Calculated elastic constant C11, density and density of states near the Fermi level of elemental crystals

This table collects 10 elemental crystals together with their elastic constant C11, density and density of states near the Fermi level. The values come from calculations with rVV10, run in VASP.

| crystal | structure | C11 (GPa) | density (g/cm³) | DOS within 0.2 eV of the Fermi level (states/eV per atom) |
|---|---|---|---|---|
| Sn | diamond | 52 | 5.267 | 0.117 |
| Au | fcc | 144 | 17.523 | 0.301 |
| Cu | fcc | 170 | 8.665 | 0.306 |
| Na | bcc | 10 | 1.099 | 0.443 |
| Li | fcc | 17 | 0.588 | 0.494 |
| K | bcc | 5 | 0.958 | 0.723 |
| Re | fcc | 529 | 20.048 | 0.883 |
| Tc | fcc | 413 | 10.930 | 1.163 |
| Pt | fcc | 276 | 19.903 | 2.002 |
| Pd | fcc | 190 | 11.210 | 2.404 |

The highest elastic constant C11 belongs to Re (529 GPa), and the lowest to K (5 GPa). Crystals with a higher elastic constant C11 mostly have a higher density as well. Here is one case that does not fit: the elastic constant C11 is 413 GPa for Tc and 144 GPa for Au, while the density is 10.930 g/cm³ for Tc and 17.523 g/cm³ for Au, so Tc has the lower density of the two.